## Computed Young's modulus, longitudinal speed of sound, band gap and bulk modulus across crystals of space group Imm2

For this table we calculated the Young's modulus, longitudinal speed of sound, band gap and bulk modulus of 9 crystals of space group Imm2, using PBEsol as implemented in the unnamed plane-wave code.

```
crystal         Young's modulus (GPa)  longitudinal speed of sound (km/s)  band gap (eV)  bulk modulus (GPa)
TaMoN2                          558.6                                 7.4            0.0              368.03
Al5As2P3                        110.0                                 6.9            1.2               80.77
Ti3Al3Co2IrRu3                  328.9                                 6.7            0.0              226.36
AlGaInP3                        107.0                                 5.9            1.4               78.96
Si2Ge3Sn                        115.6                                 5.3            0.2               70.15
Zn5TeSe2S2                       76.7                                 4.5            1.1               66.26
AlInBSb3                         72.6                                 4.2            0.0               59.06
AlIn2Sb3                         59.9                                 3.8            0.2               46.07
Na3LiAgBr2Cl3                    35.1                                 3.7            2.7               29.20
```

Looking at longitudinal speed of sound and bulk modulus side by side, most crystals with a higher longitudinal speed of sound also show a higher bulk modulus. An example that goes the other way: the longitudinal speed of sound of Al5As2P3 (6.9 km/s) is higher than that of Ti3Al3Co2IrRu3 (6.7 km/s), and still Al5As2P3 has a lower bulk modulus, 80.77 GPa compared with 226.36 GPa. The longitudinal speed of sound spans from 3.7 km/s for Na3LiAgBr2Cl3 up to 7.4 km/s for TaMoN2.

The calculations do not tell us which of these crystals can be made, and a few of them have only been studied on paper.